The following values of the densities of states near the Fermi level refer to 10 crystals of two elements and were obtained from LDA calculations performed with CP2K. The calculations start from structures that had already been relaxed at the PBEsol level. The column giving the mean atomic mass follows from the formula and therefore carries no computational uncertainty.

```
crystal	structure	DOS within 0.2 eV of the Fermi level (states/eV per atom)	mean atomic mass (u)
NiBi	NiAs type	0.7	134
ZrAg	P4/nmm	0.6	100
MgIn	P4/mmm	0.4	70
ZrNi2	cubic Laves	1.0	70
GaFe	P2_13	0.7	63
Mn3Ge	Cu3Au type	1.2	59
V3Ge	Pm-3n	1.5	56
Co4N	P-43m	1.1	50
Al2Ga	P-3m1	0.4	41
Si9C	Imm2	0.0	26
```

At the upper end of the density of states near the Fermi level values stands V3Ge, with 1.5 states/eV per atom. At the lower end stands Si9C, with 0.0 states/eV per atom. No consistent relation between the mean atomic mass and the density of states near the Fermi level can be seen in these data.